Calculated values of maximum zone-centre phonon frequency without LO shift and band gap for crystals that contain oxygen

The table below gives the maximum zone-centre phonon frequency without LO shift and band gap for 6 crystals that contain oxygen. All values were obtained from PBEsol calculations carried out in GPAW 26.7.0. As is usual for PBEsol, the calculated band gaps are expected to be smaller than measured ones.

| crystal | structure | max. phonon at Γ, no LO shift (cm⁻¹) | band gap (eV) |
|---|---|---|---|
| Hf2GeSnO8 | Cmm2 | 791.27 | 2.439 |
| Ta2O5 | Cmmm | 849.16 | 2.091 |
| SrTiO3 | cubic perovskite | 535.92 | 1.852 |
| CaTaNO2 | P4/mmm | 657.98 | 0.357 |
| PtO | P4_2/mmc | 628.78 | 0.000 |
| CdCuO2 | P4/mmm | 498.97 | 0.000 |

For the majority of entries, a crystal whose band gap is larger than that of another also has a higher maximum zone-centre phonon frequency without LO shift. Comparing Hf2GeSnO8 and Ta2O5 shows a deviation from this behaviour, since Hf2GeSnO8 combines a larger band gap (2.439 eV against 2.091 eV) with a maximum zone-centre phonon frequency without LO shift that is lower (791.27 cm⁻¹ against 849.16 cm⁻¹).